This table summarises the distance to the site's neighbours and change in volume per atom of 13 boron-doped crystals. Each value comes from a PET-OMat-S calculation run in UPET.

```
crystal    crystal structure                     defect  mean distance to neighbours (Å)  change in volume (%)
Si5GeN8                   Cc  B-doped, cell of 28 atoms                           1.6069                 −2.49
Si5GeSnC5                 R3  B-doped, cell of 24 atoms                           1.7065                 −3.03
InGaZnO4                 R3m  B-doped, cell of 28 atoms                           1.7811                 −3.02
Mg3Zn2O5                Immm  B-doped, cell of 50 atoms                           1.8933                  0.18
SiC              zinc blende  B-doped, cell of 54 atoms                           1.9279                  0.99
AlN                rock salt  B-doped, cell of 32 atoms                           1.9307                  0.41
Si4GeC5                   Cm  B-doped, cell of 30 atoms                           1.9533                  1.79
Si3SnC4                P-43m  B-doped, cell of 32 atoms                           2.0222                  1.34
HfSiC2                    Cm  B-doped, cell of 32 atoms                           2.0941                 −2.55
SiGeSn                  P3m1  B-doped, cell of 36 atoms                           2.2474                 −2.31
HgTe             zinc blende  B-doped, cell of 32 atoms                           2.3542                 −3.41
ZrHf2C2                 R-3m  B-doped, cell of 35 atoms                           2.3628                  0.65
ZrHfC2                  R-3m  B-doped, cell of 64 atoms                           2.3841                  0.32
```

The change in volume per atom ranges from −3.41 % for B-doped HgTe to 1.79 % for B-doped Si4GeC5. In this table, the distance to the site's neighbours and the change in volume per atom show no clear relationship.